# Table of bulk modulus, transverse speed of sound and longitudinal speed of sound for crystals of space group Pm

Below are the bulk modulus, transverse speed of sound and longitudinal speed of sound of 10 crystals of space group Pm. The calculations used PBE as implemented in VASP.

| crystal | bulk modulus (GPa) | transverse speed of sound (km/s) | longitudinal speed of sound (km/s) |
|---|---|---|---|
| Al2GaInSb2As2 | 49.4 | 2.443 | 4.32 |
| AlIn3As3P | 55.6 | 2.493 | 4.46 |
| AlInSbP | 53.3 | 2.556 | 4.57 |
| Al2GaSb2As | 52.3 | 2.692 | 4.64 |
| Al2Ga2SbAs3 | 59.9 | 2.869 | 4.94 |
| Al4As3P | 63.7 | 3.412 | 5.96 |
| Al2Ga3InP6 | 75.4 | 3.563 | 6.16 |
| SiGe | 74.4 | 3.801 | 6.23 |
| Al2AsP | 74.7 | 3.802 | 6.65 |
| Al3BP2N2 | 135.7 | 5.029 | 9.03 |

Al3BP2N2 has the highest bulk modulus in the table, 135.7 GPa, and Al2GaInSb2As2 has the lowest bulk modulus, 49.4 GPa. There is a tendency for the transverse speed of sound to be higher when the bulk modulus is higher. AlIn3As3P and Al2GaSb2As run counter to this tendency. The bulk modulus of AlIn3As3P (55.6 GPa) exceeds that of Al2GaSb2As (52.3 GPa), whereas the transverse speed of sound of AlIn3As3P (2.493 km/s) is lower than that of Al2GaSb2As (2.692 km/s). The 4 crystals that contain antimony have a mean bulk modulus of 53.7 GPa, the others a mean of 79.9 GPa.